**Calculated formation energy and mean nearest-neighbour distance of crystals of four elements**

We calculate the formation energy and mean nearest-neighbour distance of 8 crystals of four elements with r2SCAN in VASP 6.6.1, and the following table reports the results.

| crystal | formation energy (eV/atom) | mean nearest-neighbour distance (Å) |
|---|---|---|
| AgSiBO4 (I-4) | −2.25 | 1.6259 |
| Ca2VInO6 (P4/mmm) | −2.52 | 2.0741 |
| Ba2NbInO6 (P4/mmm) | −2.89 | 2.1843 |
| TaSnPb2O6 (P4/mmm) | −1.90 | 2.1858 |
| Zn2Pb3Se2S3 (Cm) | −0.67 | 2.4914 |
| Cd4Ge3SnAs8 (C2) | −0.16 | 2.5058 |
| Al5InSb4As2 (P3m1) | −0.33 | 2.5815 |
| CsMg4As2P (P4/mmm) | −0.83 | 2.7787 |

- For the formation energy, Cd4Ge3SnAs8 marks the upper end of the table at −0.16 eV/atom, and Ba2NbInO6 marks the lower end at −2.89 eV/atom.
- On the whole, the formation energy grows with the mean nearest-neighbour distance, although the trend admits exceptions.
- Ba2NbInO6 and AgSiBO4 depart from the trend. With a mean nearest-neighbour distance of 2.1843 Å, Ba2NbInO6 exceeds AgSiBO4 (1.6259 Å), yet the formation energy of Ba2NbInO6, −2.89 eV/atom, is lower than that of AgSiBO4, −2.25 eV/atom.
- If we separate the 4 crystals that contain oxygen from the rest, their mean formation energy is −2.39 eV/atom, against −0.50 eV/atom for the remainder.